The table below contains 10 crystals that contain zinc. For each of them it gives the Young's modulus, formation energy and bulk modulus, which were calculated with MACE-MPA-0 using MACE 0.3.16.

| crystal | structure | Young's modulus (GPa) | formation energy (eV/atom) | bulk modulus (GPa) |
|---|---|---|---|---|
| ZnCdHg2S4 | Cm | 47.59 | -0.4174 | 52.5 |
| Zn2SeS | P-4m2 | 74.99 | -0.7590 | 62.9 |
| ZnS | R3m | 80.46 | -0.8152 | 69.2 |
| Zn8SeS6O | F-43m | 79.60 | -0.8411 | 69.2 |
| Zr4ZnPt | C2/m | 134.34 | -0.4596 | 131.3 |
| Zn3CdSn2O8 | Pm | 108.39 | -1.5671 | 132.3 |
| Zn2GaIn3O8 | R-3m | 155.03 | -1.7124 | 138.5 |
| Zn2AgBO4 | I-42m | 133.86 | -1.5727 | 145.2 |
| Ta2ZnO6 | P4_2/mnm | 217.12 | -2.7082 | 181.6 |
| Zn2SiSnO6 | R3 | 251.28 | -1.9094 | 202.8 |

In most cases, a crystal whose bulk modulus is higher has a formation energy that is lower, although there are exceptions. Zr4ZnPt and ZnS go against this tendency. The bulk modulus of Zr4ZnPt (131.3 GPa) is higher than that of ZnS (69.2 GPa), yet its formation energy (-0.4596 eV/atom) is higher than the formation energy of ZnS (-0.8152 eV/atom). If the table is split into the 6 crystals that contain oxygen and the rest, the mean formation energy is -1.7185 eV/atom for the first group and -0.6128 eV/atom for the second.